This entry collects 7 films with (001) faces. For each one, the ionisation energy and minimum direct gap were calculated with PBE, and the runs were done in PySCF 2.15.1. The geometries used here come from an earlier relaxation with r2SCAN, not with the method that produced the tabulated values.

| crystal | crystal structure | film | ionisation energy (eV) | minimum direct gap (eV) |
|---|---|---|---|---|
| BaSe(001) | rock salt | 16.7 Å | 4.25 | 2.000 |
| SrTe(001) | rock salt | 13.4 Å | 4.12 | 2.068 |
| InAs(001) | Pa-3 | 11.3 Å | 4.65 | 0.394 |
| LiBr(001) | rock salt | 16.5 Å | 6.87 | 5.039 |
| CsI3(001) | Pnma | 15.1 Å | 5.96 | 1.877 |
| BaO2(001) | I4/mmm | 6.9 Å | 4.38 | 2.434 |
| SnS2(001) | Fd-3m | 5.3 Å | 5.77 | 1.260 |

Knowing the minimum direct gap of a crystal here tells you little about its ionisation energy, because the two do not track each other in any clear way. The minimum direct gap spans a range from 0.394 eV for InAs(001) up to 5.039 eV for LiBr(001), which mark the smallest and largest values in the set.